Films with (11-20) faces: work function and density of states near the Fermi level

Calculations with WC in SIESTA gave the work function and density of states near the Fermi level listed here. The table holds 8 films with (11-20) faces. Geometry: relaxed with r2SCAN before the calculations shown here.

<table>
<tr><th>crystal</th><th>crystal structure</th><th>film</th><th>work function (eV)</th><th>DOS within 0.2 eV of the Fermi level (states/eV per atom)</th></tr>
<tr><td>Lu(11-20)</td><td>hcp</td><td>8.6 Å</td><td>2.441</td><td>1.9</td></tr>
<tr><td>TiSe(11-20)</td><td>NiAs type</td><td>5.0 Å</td><td>3.856</td><td>1.1</td></tr>
<tr><td>AlCu(11-20)</td><td>R-3m</td><td>4.1 Å</td><td>4.331</td><td>0.6</td></tr>
<tr><td>TaNbC2(11-20)</td><td>R-3m</td><td>4.7 Å</td><td>3.938</td><td>0.6</td></tr>
<tr><td>TiMoC2(11-20)</td><td>R-3m</td><td>6.1 Å</td><td>3.975</td><td>0.5</td></tr>
<tr><td>Al3NiPt(11-20)</td><td>P3m1</td><td>6.2 Å</td><td>4.521</td><td>0.4</td></tr>
<tr><td>CuAg(11-20)</td><td>R-3m</td><td>9.6 Å</td><td>4.109</td><td>0.3</td></tr>
<tr><td>Ca2N(11-20)</td><td>R-3m</td><td>8.9 Å</td><td>1.189</td><td>0.3</td></tr>
</table>

Density of states near the Fermi level does not tell us much about work function here. There is no clear pattern.